## Table of transverse speed of sound and Young's modulus: crystals of three elements

This table holds the transverse speed of sound and Young's modulus of 15 crystals of three elements, calculated with SevenNet-l3i5+D3(BJ) in SevenNet.

| crystal | transverse speed of sound (km/s) | Young's modulus (GPa) |
|---|---|---|
| GaAlN2 (P3m1) | 4.7 | 263.91 |
| Mg2CdO3 (P2_1/m) | 3.8 | 197.67 |
| HfGeO4 (Cmmm) | 3.7 | 281.99 |
| ScInO3 (R-3) | 3.5 | 176.18 |
| TaNbP2 (Imm2) | 3.4 | 263.07 |
| ZnSiO3 (Cm) | 3.2 | 128.26 |
| Na3LiS4 (P-3m1) | 2.3 | 31.50 |
| Ti2SN2 (Cmc2_1) | 2.3 | 43.16 |
| Lu3YO6 (Pm) | 2.3 | 127.79 |
| AlAgS2 (I-42d) | 1.9 | 38.91 |
| Ga2InSb3 (P6_3mc) | 1.6 | 38.05 |
| ScPdAs (half-Heusler) | 1.6 | 46.82 |
| ScBiO4 (I-4) | 1.4 | 15.19 |
| HgCdSe2 (P6_3mc) | 1.3 | 30.82 |
| Al2GaBi3 (Imm2) | 1.2 | 25.66 |

Sorting by transverse speed of sound roughly sorts by Young's modulus too, since higher transverse speeds of sound tend to come with higher Young's moduli. An exception is Na3LiS4: its transverse speed of sound is higher than that of ScPdAs (2.3 km/s against 1.6 km/s), yet its Young's modulus is lower (31.50 GPa against 46.82 GPa). GaAlN2 has the highest transverse speed of sound in the table, 4.7 km/s, and Al2GaBi3 has the lowest transverse speed of sound, 1.2 km/s.